**On the band gap and density of crystals of space group C2 that contain tin**

PBE calculations in SIESTA 5.4.2 give the band gap and density shown below for 12 crystals of space group C2 that contain tin. Band gaps from PBE tend to fall below measured ones.

| crystal | band gap (eV) | density (g/cm³) |
|---|---|---|
| CuAuSi4Sn4 | 0.000 | 6.49 |
| CdAu10Sn | 0.000 | 16.18 |
| Cd4CuAuSn4 | 0.000 | 8.08 |
| Si3Sn | 0.000 | 3.87 |
| Zn2SnO3 | 0.550 | 5.63 |
| Si2SnSe6 | 0.584 | 4.18 |
| Si2SnS6 | 1.213 | 2.79 |
| SiGe2SnS8 | 1.360 | 2.97 |
| SiSn3S8 | 1.406 | 3.19 |
| SiGeSn2S8 | 1.411 | 3.08 |
| Si2SnO6 | 2.941 | 3.56 |
| Si3SnO8 | 3.035 | 3.13 |

Down the group, the band gap falls at each step: Si2SnO6 2.941 eV, Si2SnS6 1.213 eV, Si2SnSe6 0.584 eV. A larger band gap mostly goes with a lower density. One case against the tendency is Si2SnO6 versus Si2SnS6: band gap 2.941 eV against 1.213 eV, but density 3.56 g/cm³ against 2.79 g/cm³, so the density of Si2SnO6 is higher. The 3 crystals that contain oxygen have a mean band gap of 2.175 eV, the others one of 0.664 eV.